## Computed values for crystals that contain tungsten: elastic constant C11, transverse speed of sound and elastic constant C12

Here we turn to 7 crystals that contain tungsten, whose elastic constant C11, transverse speed of sound and elastic constant C12 were calculated with PBEsol. All calculations were made in Quantum ESPRESSO, and the table below sets out the results.

```
crystal   structure  C11 (GPa)  transverse speed of sound (km/s)  C12 (GPa)
TaW2C3        P-6m2     656.15                              3.99        233
NbV2W       Heusler     329.37                              1.96        173
TiWC           P3m1     476.95                              3.39        172
W3Si          Pm-3n     569.49                              3.03        165
IrWGe2      Heusler     387.76                              2.16        157
WTeS          F-43m      76.70                              1.20         64
Ba2MgWS6      Fm-3m     101.91                              2.26         51
```

As a broad tendency, the crystals with the higher transverse speed of sound are also those with the higher elastic constant C11, but the tendency admits exceptions. Compare TiWC with W3Si. The transverse speed of sound is 3.39 km/s for TiWC and 3.03 km/s for W3Si, so that of TiWC is higher. Even so, the elastic constant C11 of TiWC, 476.95 GPa, is lower than that of W3Si, 569.49 GPa. The highest transverse speed of sound in the table belongs to TaW2C3 (3.99 km/s), the lowest to WTeS (1.20 km/s).